Computed band gap and static permittivity for crystals of two elements

Using PBEsol+D3(BJ) in VASP, we calculated the band gap and static permittivity of 8 crystals of two elements, and the results are listed below.

```json
[
  {"crystal": "RbBr", "structure": "CsCl type", "band gap (eV)": 4.28, "static relative permittivity": 7},
  {"crystal": "BN", "structure": "wurtzite", "band gap (eV)": 4.92, "static relative permittivity": 7},
  {"crystal": "AlP", "structure": "zinc blende", "band gap (eV)": 1.40, "static relative permittivity": 10},
  {"crystal": "AlP", "structure": "wurtzite", "band gap (eV)": 1.80, "static relative permittivity": 11},
  {"crystal": "GaP", "structure": "zinc blende", "band gap (eV)": 1.41, "static relative permittivity": 12},
  {"crystal": "TeO3", "structure": "R-3c", "band gap (eV)": 1.41, "static relative permittivity": 14},
  {"crystal": "CaO", "structure": "rock salt", "band gap (eV)": 3.51, "static relative permittivity": 15},
  {"crystal": "La2O3", "structure": "P-3m1", "band gap (eV)": 3.78, "static relative permittivity": 24}
]
```

A mean static permittivity of 18 applies to the 3 crystals that contain oxygen, against 9 for all other entries. There is no obvious link between band gap and static permittivity among these crystals.